### Calculated change in volume per atom and distance to the site's neighbours for point defects in crystals that contain selenium

Each row of the table is one of 8 point defects in crystals that contain selenium, and the columns give the change in volume per atom and distance to the site's neighbours. All values come from calculations with PET-OMat-S, run in UPET 0.3.1.

```
crystal    crystal structure                      defect  change in volume (%)  mean distance to neighbours (Å)
PdSe2                   Pa-3                      25% Co                -5.556                            2.440
CdSe             zinc blende  Mg-doped, cell of 32 atoms                -0.680                            2.609
Sn5Se7                  C2/m                      20% Bi                 0.259                            2.859
Pb5SeS4                 Immm                       25% P                -1.838                            2.945
BeSe             zinc blende                     12.5% I                 4.395                            2.517
Ge4TeSe2S                R3m  As-doped, cell of 32 atoms                -0.914                            2.606
HgPt2Se3               P-3m1                      25% Sb                 0.636                            2.974
FeSe               NiAs type                    6.25% As                -0.720                            2.523
```

Comparing the distance to the site's neighbours with the change in volume per atom across the table, no clear pattern appears. With a distance to the site's neighbours of 2.517 Å for BeSe with 12.5% I and 2.523 Å for FeSe with 6.25% As, the two are close in this respect. Their change in volume per atom, however, differs clearly, at 4.395 % against -0.720 %. BeSe with 12.5% I has the largest change in volume per atom in this set, 4.395 %, while PdSe2 with 25% Co has the smallest, -5.556 %.